The table below lists volume per atom and maximum atomic spin moment for 10 crystals that contain manganese. All values were calculated with PBE in VASP 6.6.1.

```
crystal      structure  volume per atom (Å³)  max. spin moment of an atom (μB)
Y3Mn2Ga5Tl4       Immm                 21.44                               3.4
Hf4MnSb         P4/mcc                 20.98                               0.0
MnAs2P2           C2/c                 16.94                               1.1
Mn4GaP8         I4_1/a                 14.81                               0.2
Mn2FeP12           P-1                 14.74                               0.7
Mn6IrGe4          R-3m                 13.68                               2.5
Mn4As2P           Cmcm                 13.56                               2.4
TaNbMn4           Amm2                 13.27                               1.0
Sr2HfMnO6       P4/mmm                 12.86                               2.7
Mn6Fe7Mo4C5         Cm                 10.39                               2.4
```

I see no clear relation between volume per atom and maximum atomic spin moment in this table. The maximum atomic spin moment ranges from 0.0 μB for Hf4MnSb to 3.4 μB for Y3Mn2Ga5Tl4.